### Densities of states near the Fermi level across crystals that contain copper

For 10 crystals that contain copper, LDA calculations in GPAW yield the densities of states near the Fermi level shown in the table. Before these runs, r2SCAN relaxes each crystal structure. The mean atomic mass column reflects the formula of each crystal, not a computed value.

| crystal | DOS within 0.2 eV of the Fermi level (states/eV per atom) | mean atomic mass (u) |
|---|---|---|
| InCu3AgBi (P-6m2) | 0.320 | 103.7 |
| AlCu (C2/m) | 0.211 | 45.3 |
| Al4CuRu (C2/m) | 0.224 | 45.4 |
| MgZnCu6 (P4/mmm) | 0.287 | 58.9 |
| Nb4Cu3 (P6/mmm) | 0.929 | 80.3 |
| ZnCu2PbS4 (I-42m) | 0.278 | 66.0 |
| Al2Cu (antifluorite) | 0.282 | 39.2 |
| Cu3BiS4 (I-42m) | 0.614 | 66.0 |
| Hf3Cu4As2 (P-62m) | 0.383 | 104.4 |
| Al2NiCu4Ag (Pm) | 0.352 | 59.3 |

A higher density of states near the Fermi level usually goes with a higher mean atomic mass in this set. Compare Cu3BiS4 and InCu3AgBi. The density of states near the Fermi level of Cu3BiS4 is higher, 0.614 states/eV per atom against 0.320 states/eV per atom, yet its mean atomic mass of 66.0 u is lower than the 103.7 u of InCu3AgBi. For the 4 crystals that contain aluminium, the density of states near the Fermi level averages 0.267 states/eV per atom. The rest average 0.469 states/eV per atom.